Calculated mean nearest-neighbour distance and density for crystals of space group P3m1

The numbers in this table are calculated, not measured: mean nearest-neighbour distance and density for 16 crystals of space group P3m1, from LDA runs in Quantum ESPRESSO. The mean atomic mass doesn't depend on the calculations at all. It follows from the formula.

| crystal | mean nearest-neighbour distance (Å) | density (g/cm³) | mean atomic mass (u) |
|---|---|---|---|
| Pt2TeSeS2 | 2.49 | 9.36 | 110 |
| Ga2InSb3 | 2.64 | 5.79 | 103 |
| Mo2Te2SeS | 2.54 | 7.43 | 93 |
| In4TeSeS2 | 2.61 | 5.50 | 91 |
| PdTeS | 2.52 | 7.60 | 89 |
| Sn2Se3S | 2.66 | 5.92 | 84 |
| Zn3CdTe2S2 | 2.43 | 5.44 | 78 |
| Mo2TeSeS2 | 2.46 | 6.67 | 77 |
| Ge3TeSeS | 2.67 | 5.81 | 76 |
| LaInO3 | 2.23 | 7.25 | 60 |
| ZrHfSiN3 | 2.06 | 9.36 | 57 |
| MgCd3O4 | 2.08 | 6.04 | 53 |
| HfTiMoO6 | 2.07 | 8.04 | 46 |
| HfTiNbO6 | 2.07 | 7.86 | 46 |
| Si3PbC4 | 1.90 | 5.96 | 42 |
| Al4InPN6 | 1.88 | 4.20 | 28 |

Of all crystals in the table, Ge3TeSeS has the largest mean nearest-neighbour distance (2.67 Å) and Al4InPN6 the smallest mean nearest-neighbour distance (1.88 Å). On the whole, crystals with a higher mean atomic mass also have a larger mean nearest-neighbour distance, though not every pair follows this. Not every pair follows it. For Pt2TeSeS2 the mean atomic mass is 110 u and for Ge3TeSeS it is 76 u, but the mean nearest-neighbour distance of Pt2TeSeS2 (2.49 Å) is smaller than that of Ge3TeSeS (2.67 Å). Mo2Te2SeS also goes against the trend when compared with Sn2Se3S. It has the higher mean atomic mass, 93 u to 84 u, and still its mean nearest-neighbour distance of 2.54 Å is smaller than the 2.66 Å found for Sn2Se3S. Calculations of this kind don't show whether all of these crystals can be made, and some exist only on paper.